# Calculated distance to the site's neighbours and change in volume per atom for phosphorus-doped crystals

We consider 9 phosphorus-doped crystals. Their distance to the site's neighbours and change in volume per atom were computed in VASP at the PBE+D3(BJ) level and are listed below.

| crystal | crystal structure | defect | mean distance to neighbours (Å) | change in volume (%) |
|---|---|---|---|---|
| GaIn3Se3S | P3m1 | P-doped, −1.5% biaxial strain in the (0001) plane, cell of 32 atoms | 2.35 | −1.84 |
| TaPt2Se2S4 | P-3m1 | P-doped, cell of 36 atoms | 2.37 | −1.25 |
| PtSnSe2S2 | P3m1 | P-doped, cell of 24 atoms | 2.39 | −1.47 |
| WMoS4 | R3m | P-doped, cell of 24 atoms | 2.41 | −1.55 |
| W2TeS3 | P3m1 | P-doped, cell of 24 atoms | 2.44 | −0.68 |
| TiSnS4 | P-3m1 | P-doped, cell of 24 atoms | 2.47 | −1.99 |
| HfSe2 | CdI2 type | P-doped, cell of 27 atoms | 2.52 | −2.01 |
| Bi6TeSe5 | P3m1 | P-doped, cell of 36 atoms | 2.74 | −1.25 |
| SbTe | P-3m1 | P-doped, cell of 36 atoms | 3.01 | −1.71 |

Here the distance to the site's neighbours does not follow the change in volume per atom in any clear way. Of all entries, P-doped SbTe has the largest distance to the site's neighbours (3.01 Å). At the other end stands P-doped GaIn3Se3S, with 2.35 Å.